**Computed values for point defects in crystals that contain carbon: maximum gap near the Fermi level, change in volume per atom and distance to the site's neighbours**

For 9 point defects in crystals that contain carbon I ran r2SCAN+D3(BJ) calculations in the unnamed code. The table shows the resulting maximum gap near the Fermi level, change in volume per atom and distance to the site's neighbours.

| crystal | crystal structure | defect | max. gap near the Fermi level (eV) | change in volume (%) | mean distance to neighbours (Å) |
|---|---|---|---|---|---|
| AgBC4N4 | P-43m | P-doped, cell of 40 atoms | 3.8 | -2.471 | 1.537 |
| RbCOF3 | P2_1/c | K-doped, cell of 48 atoms | 7.3 | -1.389 | 3.091 |
| Si7GeC8 | R3m | 12.5% N | 1.1 | -0.687 | 1.910 |
| CsAgC2 | P4_2/mmc | As-doped, cell of 32 atoms | 1.7 | -0.218 | 1.734 |
| C | P6_3/mmc | N-doped, cell of 72 atoms | 3.5 | 0.220 | 1.591 |
| Si3SnC4 | P-43m | Bi-doped, cell of 64 atoms | 2.1 | 0.476 | 2.151 |
| SnC | P6_3mc | B-doped, cell of 36 atoms | 0.9 | 0.800 | 2.205 |
| Al6C3N2 | R-3m | Sn-doped, cell of 44 atoms | 0.3 | 1.343 | 2.108 |
| Si2SnC3 | Cm | Ga-doped, cell of 24 atoms | 1.3 | 1.347 | 2.042 |

The change in volume per atom and the maximum gap near the Fermi level run against each other fairly well: a larger change in volume per atom mostly means a smaller maximum gap near the Fermi level, with some exceptions. I'd point to Bi-doped Si3SnC4 and Si7GeC8 with 12.5% N as one exception. The change in volume per atom is 0.476 % for Bi-doped Si3SnC4 and -0.687 % for Si7GeC8 with 12.5% N, while the maximum gap near the Fermi level is 2.1 eV for Bi-doped Si3SnC4 and 1.1 eV for Si7GeC8 with 12.5% N, so the maximum gap near the Fermi level of Bi-doped Si3SnC4 is larger despite its larger change in volume per atom. A further case is Ga-doped Si2SnC3 against B-doped SnC. Although Ga-doped Si2SnC3 has the larger change in volume per atom (1.347 % vs. 0.800 %), the maximum gap near the Fermi level of Ga-doped Si2SnC3 is larger than that of B-doped SnC, 1.3 eV vs. 0.9 eV.